Below are the effective electron mass and minimum direct gap of 15 crystals that contain sulfur. All values were calculated with PBE+D3(BJ), using ABINIT.

```
crystal             electron mass (mₑ)  minimum direct gap (eV)
Ga3InS4 (P3m1)                    0.18                    1.267
Al4Se3S (P3m1)                    0.68                    2.207
MgAl2S4 (R-3m)                    0.47                    2.184
Al3Ga5S8 (P3m1)                   0.66                    1.975
Al4TeSe2S (P3m1)                  0.68                    1.234
BiSbTe2S (R3m)                    0.25                    0.539
SiSnS4 (P2/m)                     0.29                    1.102
Ga4In4Se5S3 (P3m1)                0.12                    0.594
AlGaIn4Se3S3 (Cm)                 0.25                    1.383
CdSiCS (P3m1)                     0.31                    0.717
Ga4TeSe2S (P3m1)                  0.12                    0.336
GaInS2 (P-6m2)                    0.16                    0.968
In8Te2Se3S3 (Pm)                  0.09                    0.443
CdSnS2 (R3m)                      0.56                    0.730
In8Se5S3 (P3m1)                   0.09                    0.447
```

For the 5 crystals that contain aluminium, the effective electron mass averages 0.55 mₑ, compared with 0.22 mₑ for all others. The effective electron mass and the minimum direct gap tend to rise together.

Compare CdSnS2 with AlGaIn4Se3S3: the effective electron mass is 0.56 mₑ and 0.25 mₑ, so CdSnS2 has the larger effective electron mass. The minimum direct gap of CdSnS2 (0.730 eV) is nevertheless smaller than that of AlGaIn4Se3S3 (1.383 eV). CdSiCS and Ga3InS4 deviate too: the larger effective electron mass belongs to CdSiCS (0.31 mₑ, against 0.18 mₑ for Ga3InS4), but so does the smaller minimum direct gap (0.717 eV, against 1.267 eV).